This table lists the outward shift of the neighbours, maximum atomic spin moment and maximum shift of a host atom of 11 point defects in crystals that contain nitrogen. We calculate all values with PBEsol in VASP.

```
crystal,crystal structure,defect,mean outward shift of neighbours (Å),max. spin moment of an atom (μB),max. shift of a host atom (Å)
Li3N,P6/mmm,"Li vacancy (6-fold site), cell of 31 atoms",-0.209,0.265,0.53
Si3Ge2SnN8,Pm,"N vacancy (site 1 of 8), cell of 27 atoms",-0.086,0.202,0.59
MgSiN2,I-42d,"Si-on-N antisite, cell of 32 atoms",0.218,0.227,0.53
ZnH8Br2N4,C2/m,"N-on-Br antisite, cell of 30 atoms",0.342,1.184,1.10
ScGaN2,P3m1,"Sc vacancy, cell of 35 atoms",0.057,0.473,0.25
Al2PN,R3m,"P vacancy, cell of 27 atoms",-0.228,0.099,0.36
SiGe5N8,I-4,"Ge vacancy (site 1 of 2), cell of 27 atoms",0.032,0.476,0.14
GaAlN2,P-4m2,"N vacancy, cell of 31 atoms",-0.044,0.131,0.10
ScV2BrN2,P-6m2,"Br vacancy, cell of 23 atoms",0.001,0.966,1.70
HfSi5N8,I-4,"N vacancy (next to 3 Si), cell of 27 atoms",-0.011,0.171,0.19
Si5GeN8,Cc,"N vacancy (site 4 of 8), cell of 27 atoms",-0.083,0.161,0.22
```

The maximum atomic spin moment ranges from 0.099 μB for the P vacancy in Al2PN to 1.184 μB for the N-on-Br antisite in ZnH8Br2N4. Crystals with a larger outward shift of the neighbours mostly have a larger maximum atomic spin moment as well.

Compare the Si-on-N antisite in MgSiN2 with the Br vacancy in ScV2BrN2: the Si-on-N antisite in MgSiN2 has a larger outward shift of the neighbours (0.218 Å against 0.001 Å), and still its maximum atomic spin moment is smaller (0.227 μB against 0.966 μB). The N vacancy in GaAlN2 also breaks the tendency: its outward shift of the neighbours of -0.044 Å is larger than the -0.209 Å of the Li vacancy in Li3N, yet its maximum atomic spin moment of 0.131 μB is smaller than the 0.265 μB of the Li vacancy in Li3N.